A table of band gap, formation energy and lattice parameter a for crystals of space group P3

For 10 crystals of space group P3, the band gap, formation energy and lattice parameter a were calculated with PBEsol in CP2K, and the table gathers the results. No calculation is behind the mean atomic mass. The formula of each crystal determines it.

```
crystal	band gap (eV)	formation energy (eV/atom)	a (Å)	mean atomic mass (u)
Ta2NbN3	0.0	-1.48	5.180	82.80
TiSi3O8	4.2	-2.75	5.126	21.68
SrAlGaGe2O8	3.1	-2.20	5.375	35.20
Cr3Ag2TeSeS5	0.0	-0.52	5.428	61.55
Si2SbAs3O14	2.1	-1.40	4.907	31.33
Si3GeO8	4.7	-2.38	5.018	23.74
Ta2VN3	0.0	-1.41	5.084	75.81
Ta2RuN3	0.0	-0.83	5.142	84.17
Si3SnO8	3.3	-2.27	5.134	27.58
Cr3Ag2TeSe4S2	0.0	-0.36	5.542	73.28
```

As a rule, though not without exceptions, the band gap is smaller where the formation energy is higher. The rule does not hold for every pair. Si2SbAs3O14 has a higher formation energy than Ta2NbN3 (-1.40 eV/atom against -1.48 eV/atom), yet a larger band gap (2.1 eV against 0.0 eV). TiSi3O8 has the lowest formation energy in the set, -2.75 eV/atom, while that of Cr3Ag2TeSe4S2 is the highest, at -0.36 eV/atom. Averaged over the 5 crystals that contain oxygen, the formation energy comes to -2.20 eV/atom. For the others it is -0.92 eV/atom. A close match in formation energy does not guarantee one in band gap. Si2SbAs3O14 (-1.40 eV/atom) and Ta2VN3 (-1.41 eV/atom) show this, with band gaps of 2.1 eV and 0.0 eV.